## Values of formation energies in crystals that contain molybdenum

For 10 crystals that contain molybdenum, the formation energies were calculated with r2SCAN in VASP and are given below. Mean atomic masses are taken from the chemical formula, not calculated.

| crystal | structure | mean atomic mass (u) | formation energy (eV/atom) |
|---|---|---|---|
| NbRe2Mo | C2/m | 140.32 | -0.09 |
| Ta4WMo5 | P4/mmm | 138.74 | -0.18 |
| HfMo | CsCl type | 137.22 | 0.04 |
| BaMo3Te3 | P6_3/m | 115.43 | -0.73 |
| W4MoN5 | P-6m2 | 90.13 | -0.23 |
| HfNbMo2N4 | P4/mmm | 64.92 | -0.89 |
| TiRuMo2C2 | Imm2 | 60.81 | -0.22 |
| Sr2TiMoO6 | Fm-3m | 41.51 | -3.07 |
| Ti2AlMoC2 | P6_3mc | 40.45 | -0.75 |
| CdMoSiO6 | P312 | 36.94 | -2.17 |

Across the table, formation energy and mean atomic mass largely rise together. TiRuMo2C2 has a higher formation energy than BaMo3Te3, -0.22 eV/atom against -0.73 eV/atom, but a lower mean atomic mass, 60.81 u against 115.43 u. This runs against the trend. HfMo marks the upper end of the formation energy range with 0.04 eV/atom, and Sr2TiMoO6 the lower end with -3.07 eV/atom.